# Table: maximum shift of a host atom and maximum atomic spin moment for point defects in crystals that contain caesium

Below are 9 point defects in crystals that contain caesium with their maximum shift of a host atom and maximum atomic spin moment, as calculated in GPAW 26.7.0 with PBE.

```
crystal    crystal structure                                       defect  max. shift of a host atom (Å)  max. spin moment of an atom (μB)
CsH                CsCl type                  H vacancy, cell of 31 atoms                            0.1                              0.01
CsAlBr4                 Pnma            Br interstitial, cell of 25 atoms                            1.3                              0.39
Cs3SbAsI9               P3m1   Cs vacancy (site 1 of 3), cell of 27 atoms                            0.2                              0.08
CsCdF3      cubic perovskite                 Cd vacancy, cell of 34 atoms                            0.3                              0.08
Cs2HfI6                Fm-3m                 Cs vacancy, cell of 35 atoms                            0.0                              0.02
CsAuBr3               I4/mmm   Au vacancy (4-fold site), cell of 29 atoms                            0.6                              0.23
Cs2Na2TeS               P4mm  Cs vacancy (14-fold site), cell of 23 atoms                            0.3                              0.08
CsGaS2                  C2/c            Cs interstitial, cell of 33 atoms                            1.6                              0.20
CsI                CsCl type             I interstitial, cell of 33 atoms                            1.0                              0.23
```

On the whole, the maximum shift of a host atom and the maximum atomic spin moment go up together: a larger maximum shift of a host atom tends to come with a larger maximum atomic spin moment. The trend breaks for the Cs interstitial in CsGaS2 and the Au vacancy in CsAuBr3. The Cs interstitial in CsGaS2 has a maximum shift of a host atom of 1.6 Å and the Au vacancy in CsAuBr3 one of 0.6 Å, yet the maximum atomic spin moment is 0.20 μB for the Cs interstitial in CsGaS2 and 0.23 μB for the Au vacancy in CsAuBr3, so smaller for the Cs interstitial in CsGaS2. The largest maximum shift of a host atom in the table belongs to the Cs interstitial in CsGaS2 (1.6 Å), the smallest maximum shift of a host atom to the Cs vacancy in Cs2HfI6 (0.0 Å).